The table lists maximum shift of a host atom and outward shift of the neighbours for 12 point defects in crystals that contain aluminium. All values were calculated with CHGNet 0.3.0 in the chgnet package.

```
crystal      crystal structure                                               defect  max. shift of a host atom (Å)  mean outward shift of neighbours (Å)
Al                         hcp                         Al vacancy, cell of 71 atoms                           0.05                                -0.047
Al4GaAsP4                  R3m                  As-on-Ga antisite, cell of 70 atoms                           0.07                                 0.065
FeAl2O4                 spinel                         Fe vacancy, cell of 27 atoms                           0.11                                 0.059
GaAlAs2                   P3m1    Al-on-As antisite (site 5 of 6), cell of 36 atoms                           0.16                                 0.089
AlIn5P6                     Pm    Al-on-In antisite (site 1 of 5), cell of 24 atoms                           0.17                                -0.144
Al5SbAs3P                 Imm2           As vacancy (site 2 of 3), cell of 29 atoms                           0.23                                 0.067
Al5In3N8                    Pm            N vacancy (site 2 of 8), cell of 31 atoms                           0.24                                 0.119
AlFeBi2O6                   R3           Bi vacancy (site 2 of 2), cell of 39 atoms                           0.24                                 0.151
Al3As2P                   P3m1           Al vacancy (site 6 of 6), cell of 35 atoms                           0.31                                -0.200
AlInP2                     R3m  P vacancy (next to 3 Al and 1 In), cell of 27 atoms                           0.36                                 0.082
Al3Ga2InTe6                  –           Al-on-Ga antisite, sheet, cell of 36 atoms                           0.37                                 0.052
Al6As5P                     Pm           Al vacancy (site 2 of 6), cell of 23 atoms                           0.41                                -0.189
```

- The largest outward shift of the neighbours is that of the Bi vacancy in AlFeBi2O6, at 0.151 Å. The smallest outward shift of the neighbours is that of the Al vacancy in Al3As2P, at -0.200 Å.
- No clear trend connects outward shift of the neighbours with maximum shift of a host atom for these crystals.
- Split the table by whether the crystals contain phosphorus. The 6 that do have a mean outward shift of the neighbours of -0.053 Å. The others average 0.070 Å.